# Volume per atom, density and minimum optical phonon frequency across crystals of three elements

Here are 7 crystals of three elements with their volume per atom, density and minimum optical phonon frequency. These values come from MACE-MPA-0 calculations run in MACE.

```
crystal      structure  volume per atom (Å³)  density (g/cm³)  min. optical phonon at Γ (cm⁻¹)
CrFe2B3           Amm2                  7.98            6.804                            156.3
TiSiN           I4_1md                 11.39            4.373                           -341.2
Fe3RuW2           Ama2                 12.85           13.706                             71.2
Ti3Al4W9            C2                 15.59           12.691                             66.9
NbFeSb    half-Heusler                 17.06            8.779                            180.7
Mg3AsP            Cmme                 22.90            2.593                            -70.2
ZnHgSe2             Cm                 27.13            6.487                             18.7
```

There is a general tendency for the density to be higher when the minimum optical phonon frequency is higher, but it is a tendency, not a strict rule. Compare CrFe2B3 with Ti3Al4W9. Although CrFe2B3 has the higher minimum optical phonon frequency, 156.3 cm⁻¹ against 66.9 cm⁻¹, its density of 6.804 g/cm³ is lower than that of Ti3Al4W9, 12.691 g/cm³. Likewise, NbFeSb does not follow the pattern when compared with Fe3RuW2. Its minimum optical phonon frequency is higher, at 180.7 cm⁻¹ against 71.2 cm⁻¹, while its density, at 8.779 g/cm³, is lower than that of Fe3RuW2, which is 13.706 g/cm³. In the phonon table, a negative frequency is how an imaginary frequency is reported. An imaginary mode tells you that the structure is not stable in this form.